This entry covers 10 crystals of two elements. Their density, Fermi velocity and maximum zone-centre phonon frequency without LO shift come from optB88-vdW calculations run in VASP.

| crystal | structure | density (g/cm³) | mean Fermi velocity (×10⁵ m/s) | max. phonon at Γ, no LO shift (cm⁻¹) |
|---|---|---|---|---|
| HfN | rock salt | 13.73 | 10.610 | 490.7 |
| TiAl3 | Cmmm | 3.29 | 4.575 | 350.1 |
| CoSi2 | fluorite | 4.93 | 7.372 | 321.5 |
| Al2Co | antifluorite | 4.17 | 5.639 | 316.9 |
| NiW | Pmma | 15.08 | 3.835 | 239.9 |
| NbGe2 | I4/mmm | 7.93 | 6.625 | 207.5 |
| CoGe2 | fluorite | 7.42 | 5.816 | 201.4 |
| Ta3In | P4/mmm | 14.39 | 3.553 | 175.6 |
| Cu2O | antifluorite | 6.94 | 1.051 | 83.3 |
| VRu | CsCl type | 9.33 | 2.963 | 42.5 |

The maximum zone-centre phonon frequency without LO shift mostly rises along with the Fermi velocity. NbGe2 and TiAl3 go against this: NbGe2 has a Fermi velocity of 6.625 ×10⁵ m/s and TiAl3 one of 4.575 ×10⁵ m/s, but the maximum zone-centre phonon frequency without LO shift is 207.5 cm⁻¹ for NbGe2 and 350.1 cm⁻¹ for TiAl3, so that of NbGe2 is lower.